**Band gaps of crystals of space group P31m**

Below are band gaps of 13 crystals of space group P31m. None of the values is measured. They were computed in SIESTA 5.4.2 with PBEsol. Mean atomic mass is derived from the formula. It is not an output of the calculations.

```
crystal      mean atomic mass (u)  band gap (eV)
Mg3Si2GeP6                   32.3          0.000
Hf3WMo2C3N3                  82.4          0.000
Mg3Si2GeAs6                  54.3          0.000
MgCd5O6                      56.9          0.182
AlGa2Ag3S6                   56.9          0.967
ZrSi5C6                      25.3          1.220
Ga6PN5                       43.3          1.352
Si5PbC6                      35.0          2.005
Si5GeC6                      23.8          2.210
K3Nb3B2O12                   30.5          2.251
Si5SnC6                      27.6          2.290
Al6PN5                       21.9          3.170
InB5N6                       21.1          4.453
```

The series Si5GeC6 2.210 eV, Si5SnC6 2.290 eV, Si5PbC6 2.005 eV changes one element, moving down its group. The band gap rises at some steps and falls at others. Sorting by band gap roughly reverses the order by mean atomic mass. The crystals with a larger band gap mostly show a lower mean atomic mass.

AlGa2Ag3S6 goes against this trend. Its band gap is larger than that of Mg3Si2GeP6, 0.967 eV against 0.000 eV. Yet its mean atomic mass is higher, 56.9 u against 32.3 u. Another departure involves Si5PbC6 and ZrSi5C6. With 2.005 eV, Si5PbC6 exceeds the 1.220 eV of ZrSi5C6 in band gap. The mean atomic mass of Si5PbC6 still does not follow. At 35.0 u, it is higher than the 25.3 u of ZrSi5C6. Measured band gaps are usually larger than those from PBEsol.